For 9 films that contain molybdenum, the mean nearest-neighbour distance, surface energy and work function listed here were calculated with r2SCAN, using the unnamed plane-wave code.

```
crystal,crystal structure,film,mean nearest-neighbour distance (Å),surface energy (J/m²),work function (eV)
TaV2MoC4(010),C2/m,6.0 Å,1.99,3.05,4.3
TiMo3C2N2(11-20),P-3m1,4.3 Å,2.04,3.14,3.9
HfMoN2(11-20),P-6m2,8.9 Å,2.11,1.59,3.9
MoSi2(110),I4/mmm,9.0 Å,2.54,2.28,4.1
W2MoSi4Ge2(100),Fmm2,6.9 Å,2.54,2.15,4.3
W2MoSi6(100),C2/m,11.7 Å,2.54,2.61,4.5
RuMo(11-20),WC type,8.2 Å,2.57,2.73,4.2
Pd4Mo(10-11),R-3m,9.5 Å,2.67,1.93,4.7
WMo(010),Imma,6.7 Å,2.67,3.38,4.8
```

Broadly, the work function and the mean nearest-neighbour distance move in the same direction: the larger the one, the larger the other, with some exceptions. Against this tendency, TaV2MoC4(010) has a larger work function than MoSi2(110) (4.3 eV against 4.1 eV) but a smaller mean nearest-neighbour distance (1.99 Å against 2.54 Å). Another counterexample involves W2MoSi6(100) and RuMo(11-20). The work function of W2MoSi6(100) is larger, at 4.5 eV against 4.2 eV for RuMo(11-20), whereas its mean nearest-neighbour distance, 2.54 Å, is smaller than that of RuMo(11-20), 2.57 Å.